Films that contain platinum: density of states near the Fermi level and net spin moment per atom

The table below lists the density of states near the Fermi level and net spin moment per atom of 12 films that contain platinum, all calculated with LDA in VASP.

```json
[
  {"crystal": "Mn5Ga3Pt2(110)", "crystal structure": "–", "film": "9 Å, Pt at the surface", "DOS within 0.2 eV of the Fermi level (states/eV per atom)": 0.7, "net moment per atom (μB)": 1.43},
  {"crystal": "Fe2Co3Pt(110)", "crystal structure": "–", "film": "12 Å, Pt at the surface", "DOS within 0.2 eV of the Fermi level (states/eV per atom)": 1.0, "net moment per atom (μB)": 1.71},
  {"crystal": "FeNi2Pt(110)", "crystal structure": "Pmmm", "film": "4.1 Å", "DOS within 0.2 eV of the Fermi level (states/eV per atom)": 1.1, "net moment per atom (μB)": 1.14},
  {"crystal": "FeCo2Pt(010)", "crystal structure": "C2/m", "film": "7.7 Å", "DOS within 0.2 eV of the Fermi level (states/eV per atom)": 1.3, "net moment per atom (μB)": 1.59},
  {"crystal": "FeCo2Pt3(11-20)", "crystal structure": "–", "film": "8 Å, Fe at the surface", "DOS within 0.2 eV of the Fermi level (states/eV per atom)": 1.3, "net moment per atom (μB)": 1.26},
  {"crystal": "Fe2CoNi2Pt(100)", "crystal structure": "–", "film": "12 Å, Pt at the surface", "DOS within 0.2 eV of the Fermi level (states/eV per atom)": 1.3, "net moment per atom (μB)": 1.08},
  {"crystal": "CoPt(11-20)", "crystal structure": "–", "film": "8 Å, Co at the surface", "DOS within 0.2 eV of the Fermi level (states/eV per atom)": 1.4, "net moment per atom (μB)": 1.10},
  {"crystal": "Co2NiPt3(11-20)", "crystal structure": "–", "film": "8 Å, Ni at the surface", "DOS within 0.2 eV of the Fermi level (states/eV per atom)": 1.5, "net moment per atom (μB)": 0.91},
  {"crystal": "Co2Pt3Ir(11-20)", "crystal structure": "–", "film": "8 Å, Ir at the surface", "DOS within 0.2 eV of the Fermi level (states/eV per atom)": 1.5, "net moment per atom (μB)": 0.74},
  {"crystal": "Ni6Pt(100)", "crystal structure": "C2/m", "film": "5.0 Å", "DOS within 0.2 eV of the Fermi level (states/eV per atom)": 1.9, "net moment per atom (μB)": 0.60},
  {"crystal": "NiPt(10-10)", "crystal structure": "R-3m", "film": "4.6 Å", "DOS within 0.2 eV of the Fermi level (states/eV per atom)": 1.9, "net moment per atom (μB)": 0.49},
  {"crystal": "Ni2Pt(100)", "crystal structure": "I4/mmm", "film": "5.3 Å", "DOS within 0.2 eV of the Fermi level (states/eV per atom)": 2.0, "net moment per atom (μB)": 0.62}
]
```

On the whole, net spin moment per atom and density of states near the Fermi level pull in opposite directions here: where the net spin moment per atom is larger, the density of states near the Fermi level is usually lower. Counterexample: FeCo2Pt(010), net spin moment per atom 1.59 μB, density of states near the Fermi level 1.3 states/eV per atom, against FeNi2Pt(110), net spin moment per atom 1.14 μB, density of states near the Fermi level 1.1 states/eV per atom. The net spin moment per atom is larger for FeCo2Pt(010), the density of states near the Fermi level higher. Of all entries, Fe2Co3Pt(110) has the largest net spin moment per atom at 1.71 μB, and NiPt(10-10) has the smallest net spin moment per atom at 0.49 μB. A mean net spin moment per atom of 1.36 μB applies to the 5 crystals that contain iron, against 0.84 μB for all other entries.